# Calculated values of formation energy and band gap for crystals that contain gallium

For 13 crystals that contain gallium, I calculated the formation energy and band gap with r2SCAN as implemented in VASP. The results are collected in the following table.

| crystal | structure | formation energy (eV/atom) | band gap (eV) |
|---|---|---|---|
| Li2GaInS4 | I-4 | -1.1773 | 3.1 |
| Ga2GeS4 | I-4m2 | -0.3840 | 0.0 |
| La5Ga3 | P6_3/mcm | -0.5089 | 0.0 |
| YAlGa2N4 | R3m | -0.8119 | 1.3 |
| Sc2AlGaO6 | R3 | -3.2339 | 4.9 |
| GaWP | C2 | 0.0035 | 0.0 |
| Ga4Co6GeSn3 | C2 | -0.0394 | 0.0 |
| GaAgTe2 | Ima2 | -0.2707 | 0.0 |
| Hf2Ga | I4/mcm | -0.4688 | 0.0 |
| Ga7Sb4As3 | Cm | -0.3020 | 0.2 |
| AlGa3TlSb5 | R3m | -0.1467 | 0.0 |
| Al2GaB3Sb6 | P3m1 | 0.2403 | 0.0 |
| GaIn2Sb2As | P3m1 | -0.2601 | 0.0 |

Al2GaB3Sb6 has the highest formation energy in the table, at 0.2403 eV/atom, while the lowest formation energy, -3.2339 eV/atom, belongs to Sc2AlGaO6. As a rule, though with some exceptions, I find a smaller band gap for crystals whose formation energy is higher. The tendency does not hold for Ga7Sb4As3 and La5Ga3. The formation energy of Ga7Sb4As3 is higher (-0.3020 eV/atom, against -0.5089 eV/atom for La5Ga3). Its band gap is larger (0.2 eV, against 0.0 eV).